# Values of density, volume per atom and minimum direct gap obtained for crystals that contain scandium

This section records the density, volume per atom and minimum direct gap calculated for 6 crystals that contain scandium. All values came from GAM calculations carried out in VASP 6.6.1.

\begin{tabular}{lrrrr}
\hline
crystal & structure & density (g/cm³) & volume per atom (Å³) & minimum direct gap (eV) \\
\hline
Sc2O3 & C2/m & 3.666 & 12.5 & 3.9 \\
Sc2Al3InN6 & P-3m1 & 4.972 & 10.3 & 1.9 \\
Sc2Ga3InN6 & P-3m1 & 6.194 & 11.1 & 1.6 \\
Sc2S3 & C2/m & 2.826 & 21.9 & 1.6 \\
Y3Sc2InN6 & P-3m1 & 5.654 & 13.6 & 1.1 \\
Sc2Se3 & C2/m & 4.231 & 25.7 & 1.0 \\
\hline
\end{tabular}

Of the crystals in the table, Sc2Se3 had the largest volume per atom, at 25.7 Å³, and Sc2Al3InN6 the smallest, at 10.3 Å³. Crystals with a larger minimum direct gap tended to have a smaller volume per atom.

Compared with Sc2Al3InN6, Sc2O3 had a larger minimum direct gap, 3.9 eV against 1.9 eV, and yet a larger volume per atom, 12.5 Å³ against 10.3 Å³, contrary to the tendency. The 3 crystals that contain indium had a mean volume per atom of 11.7 Å³, compared with 20.0 Å³ for the others. The series Sc2O3 12.5 Å³, Sc2S3 21.9 Å³, Sc2Se3 25.7 Å³ differed only in one element, taken from successive rows of the same group, and showed a rise in volume per atom at each step.